Listed are 9 crystals of the NiAs type and their lattice parameter a and Fermi velocity. The calculations used WC and were carried out in SIESTA.

| crystal | a (Å) | mean Fermi velocity (×10⁵ m/s) |
|---|---|---|
| InSn | 4.5236 | 10.406 |
| SnPb | 4.4983 | 10.106 |
| CuBi | 4.4075 | 8.528 |
| MoN | 2.8416 | 6.875 |
| PtTe | 4.2796 | 6.675 |
| HgTe | 4.2243 | 6.331 |
| ZrN | 3.1725 | 4.758 |
| TaAs | 3.3621 | 3.545 |
| TiS | 3.2295 | 2.764 |

At one end of the lattice parameter a column stands InSn with 4.5236 Å. At the other end stands MoN with 2.8416 Å. The Fermi velocity mostly follows the lattice parameter a. A larger lattice parameter a usually comes with a higher Fermi velocity. Not every crystal fits. TaAs has the larger lattice parameter a (3.3621 Å, against 2.8416 Å for MoN) but the lower Fermi velocity (3.545 ×10⁵ m/s, against 6.875 ×10⁵ m/s).